Crystals that contain barium: bulk modulus, Poisson's ratio, density and longitudinal speed of sound

Listed are 8 crystals that contain barium and their bulk modulus, Poisson's ratio, density and longitudinal speed of sound. The calculations used SevenNet-l3i5 and were carried out in SevenNet.

```
crystal                    bulk modulus (GPa)  Poisson's ratio  density (g/cm³)  longitudinal speed of sound (km/s)
Ba3PbS2O10 (Cm)                          31.9           0.3781             4.81                               2.994
Ba3PbO (Pm-3m)                           37.9           0.3179             6.15                               3.095
BaPbO3 (cubic perovskite)               102.8           0.2550             7.88                               4.822
BaSr2CdFe2O6 (Cm)                        80.8           0.2780             5.64                               4.928
Ba2ZrPbO6 (Fm-3m)                       135.3           0.2809             6.99                               5.710
Ba3Ti2SnO9 (Cmm2)                       126.4           0.2359             6.16                               6.168
Ba2TiRuO6 (P4/mmm)                      156.3           0.2761             6.52                               6.388
Ba2TiNbO6 (Fm-3m)                       153.4           0.2762             6.18                               6.500
```

Among these crystals, BaPbO3 has the highest density (7.88 g/cm³) and Ba3PbS2O10 the lowest density (4.81 g/cm³). There is a broad trend in the table. A higher density tends to go with a higher bulk modulus, though not in every case. Not every crystal fits. BaPbO3 has the higher density (7.88 g/cm³, against 6.18 g/cm³ for Ba2TiNbO6) but the lower bulk modulus (102.8 GPa, against 153.4 GPa). Ba3PbO and Ba3Ti2SnO9 have nearly the same density, 6.15 g/cm³ and 6.16 g/cm³, but clearly different bulk moduli: 37.9 GPa and 126.4 GPa.